The following values of density of states near the Fermi level and longitudinal speed of sound were obtained from PBE calculations in CP2K for 11 crystals of two elements. Unlike the other columns, the mean atomic mass is not calculated but taken from the formula.

| crystal | structure | DOS within 0.2 eV of the Fermi level (states/eV per atom) | longitudinal speed of sound (km/s) | mean atomic mass (u) |
|---|---|---|---|---|
| AuPt | P4/mmm | 0.8 | 3.5 | 196.03 |
| InP | rock salt | 0.6 | 4.6 | 72.90 |
| SrSi2 | I4_1/amd | 0.3 | 5.5 | 47.93 |
| AlNi | CsCl type | 0.4 | 6.6 | 42.84 |
| SiGe | I-4m2 | 0.4 | 6.2 | 50.36 |
| LiPt | CsCl type | 0.4 | 3.7 | 101.01 |
| LiPd | CsCl type | 0.4 | 4.0 | 56.68 |
| ScAl2 | cubic Laves | 0.6 | 7.8 | 32.97 |
| VMn | CsCl type | 0.4 | 7.3 | 52.94 |
| Ge3Sn | P-4m2 | 0.1 | 4.3 | 84.15 |
| SrSi2 | CdI2 type | 0.2 | 5.5 | 47.93 |

Of all crystals listed, ScAl2 has the highest longitudinal speed of sound (7.8 km/s), while AuPt has the lowest (3.5 km/s). The mean atomic mass broadly runs against the longitudinal speed of sound: where the longitudinal speed of sound is higher, the mean atomic mass is mostly lower. One exception concerns VMn and SrSi2 (I4_1/amd). The longitudinal speed of sound is higher for VMn (7.3 km/s) than for SrSi2 (I4_1/amd) (5.5 km/s), while the mean atomic mass of VMn, at 52.94 u, is higher than that of SrSi2 (I4_1/amd), at 47.93 u.